## Calculated minimum direct gaps for crystals of two elements

For 15 crystals of two elements, minimum direct gaps were calculated with PBE0 using VASP. The results are listed below. Crystal structures were relaxed beforehand with PBE+D3(BJ). The mean atomic mass needs no calculation. It is fixed by the formula.

| crystal | structure | mean atomic mass (u) | minimum direct gap (eV) |
|---|---|---|---|
| WS2 | R3m | 82.7 | 3.152 |
| Al2S3 | P-3m1 | 30.0 | 3.438 |
| SiO2 | I4/mcm | 20.0 | 7.922 |
| Sb2S3 | P-3m1 | 67.9 | 1.354 |
| ZnO | P6_3/mmc | 40.7 | 3.023 |
| SiS2 | Ibam | 30.7 | 4.934 |
| InP | R-3m | 72.9 | 2.019 |
| TiS3 | P2_1/m | 36.0 | 1.869 |
| In2S3 | P-3m1 | 65.2 | 2.621 |
| Bi2Se3 | R-3m | 131.0 | 1.107 |
| SnS2 | CdI2 type | 60.9 | 3.412 |
| Sb2S3 | Pnma | 67.9 | 2.468 |
| HgO | P3_221 | 108.3 | 3.138 |
| CdF2 | rutile | 50.1 | 5.679 |
| MgF2 | rutile | 20.8 | 9.977 |

- The table shows a tendency for minimum direct gap to be smaller where mean atomic mass is higher.
- Compare WS2 and TiS3: WS2 has the higher mean atomic mass (82.7 u, 36.0 u), yet its minimum direct gap of 3.152 eV is larger than that of TiS3, 1.869 eV.
- HgO and Sb2S3 (P-3m1) also break the tendency. HgO has the higher mean atomic mass of the two, 108.3 u against 67.9 u, but its minimum direct gap of 3.138 eV is larger than the 1.354 eV of Sb2S3 (P-3m1).
- Of all entries, MgF2 shows the largest minimum direct gap and Bi2Se3 the smallest: 9.977 eV against 1.107 eV.